Here are the density and volume per atom for 14 crystals of space group P4/mmm. All values were calculated with mBEEF, using VASP.

| crystal | density (g/cm³) | volume per atom (Å³) |
|---|---|---|
| MnIr | 15.70 | 13.1 |
| NbWMo2 | 12.29 | 15.8 |
| Ti2AlRu3 | 8.49 | 13.9 |
| LuGa5Co | 8.47 | 16.3 |
| LaLu2YO6 | 7.54 | 14.8 |
| ZrGa5Co | 7.51 | 15.8 |
| NbAl3Mo4 | 7.49 | 15.5 |
| Ba2TaFeO6 | 7.44 | 13.6 |
| Zr2CN | 6.96 | 12.4 |
| Sr2TaFeO6 | 6.60 | 12.8 |
| Al3NiCu2 | 5.97 | 12.4 |
| LaYTi2O6 | 5.88 | 11.8 |
| Ca2TaFeO6 | 5.59 | 12.3 |
| MgFeO2 | 4.86 | 9.6 |

- Of all the crystals here, LuGa5Co has the largest volume per atom (16.3 Å³), while MgFeO2 has the smallest (9.6 Å³).
- Looking down the columns, the crystals with the larger volume per atom usually also have the higher density.
- This does not hold for ZrGa5Co and MnIr. Although ZrGa5Co has a larger volume per atom, 15.8 Å³ against 13.1 Å³, its density of 7.51 g/cm³ is lower than the 15.70 g/cm³ of MnIr.
- The density is the mean atomic mass divided by the volume per atom. With the mass in u and the volume in Å³, multiplying by 1.6605 gives g/cm³.